### Computed density, formation energy and mean nearest-neighbour distance of crystals of space group R-3m

The following values are calculated, not measured: density, formation energy and mean nearest-neighbour distance for 12 crystals of space group R-3m, obtained with PBEsol in Quantum ESPRESSO 7.5. Note that the mean atomic mass column comes from the chemical formula, not from the calculations.

```
crystal    density (g/cm³)  formation energy (eV/atom)  mean nearest-neighbour distance (Å)  mean atomic mass (u)
Cs3RbI3Cl              4.4                       −1.74                                 3.79                   113
Bi4Se3                 8.6                       −0.26                                 2.95                   153
Ag3Au                 12.9                       −0.02                                 2.86                   130
MnCdSe2                6.6                       −0.37                                 2.71                    81
CdIr4                 19.8                        0.12                                 2.69                   176
AlAu                  11.2                       −0.31                                 2.69                   112
CoIr                  16.7                        0.06                                 2.57                   126
Cu4Ru                  9.9                        0.13                                 2.52                    71
Y2Sc5N7                4.9                       −2.00                                 2.28                    36
Ta2VC2                12.4                       −0.60                                 2.13                    87
TaCrC2                10.9                       −0.25                                 2.11                    64
CoNiC4                 5.9                        1.68                                 1.96                    28
```

On the whole, the mean atomic mass follows the mean nearest-neighbour distance: where the mean nearest-neighbour distance is larger, the mean atomic mass is usually higher too. An exception is Cs3RbI3Cl: its mean nearest-neighbour distance (3.79 Å) is larger than that of CdIr4 (2.69 Å), yet its mean atomic mass (113 u) is lower than that of CdIr4 (176 u). The largest mean nearest-neighbour distance in the table belongs to Cs3RbI3Cl (3.79 Å), and the smallest to CoNiC4 (1.96 Å). For MnCdSe2 the mean nearest-neighbour distance is 2.71 Å, and for CdIr4 it is 2.69 Å, so the two are close. Their mean atomic masses, however, are 81 u and 176 u.